### Table: maximum atomic spin moment and substitution energy for point defects in crystals that contain oxygen

We ran PBEsol calculations in VASP on 15 point defects in crystals that contain oxygen and collected their maximum atomic spin moment and substitution energy in the table below.

| crystal | crystal structure | defect | max. spin moment of an atom (μB) | substitution energy (eV) |
|---|---|---|---|---|
| Zr3GeO8 | I-42m | Lu-doped, cell of 24 atoms | 0.1 | 2.43 |
| AlCuO2 | R-3m | Zn-doped, +0.8% biaxial strain in the (0001) plane, cell of 28 atoms | 0.1 | 4.79 |
| GeC3O8 | C2 | B-doped, cell of 24 atoms | 0.1 | −2.68 |
| SiGeO4 | C222_1 | In-doped, cell of 24 atoms | 0.2 | 3.52 |
| Si2N2O | Cmc2_1 | Sb-doped, cell of 30 atoms | 0.2 | 6.21 |
| TiO2 | C2 | F-doped, cell of 24 atoms | 0.3 | 0.82 |
| MgZnO2 | P3m1 | Ag-doped, cell of 36 atoms | 0.3 | 6.52 |
| ZrO2 | P4_2/nmc | Au-doped, cell of 48 atoms | 0.4 | 12.11 |
| LiAsO3 | R-3 | N-doped, cell of 40 atoms | 0.6 | 4.65 |
| Li2O | Pnma | Ni-doped, cell of 48 atoms | 0.9 | 3.77 |
| HfO2 | P4_2/nmc | Cu-doped, cell of 24 atoms | 1.0 | 12.03 |
| K2NiO2 | I4/mmm | H-doped, −1% biaxial strain in the (001) plane, cell of 25 atoms | 1.2 | 3.18 |
| Ni3TeO6 | R3 | Fe-doped, cell of 40 atoms | 1.4 | 0.10 |
| VOF | R-3m | Ti-doped, cell of 24 atoms | 2.0 | −1.56 |
| NbFeO4 | Cmmm | N-doped, +2% biaxial strain in the (001) plane, cell of 24 atoms | 3.9 | 3.39 |

If we take only the 3 crystals that contain germanium, the maximum atomic spin moment averages 0.1 μB. Over the remaining crystals it averages 1.0 μB. Knowing the substitution energy of a crystal here does not tell you much about its maximum atomic spin moment. Keep in mind that the defects are neutral and that their energies assume atoms are exchanged with the pure elements.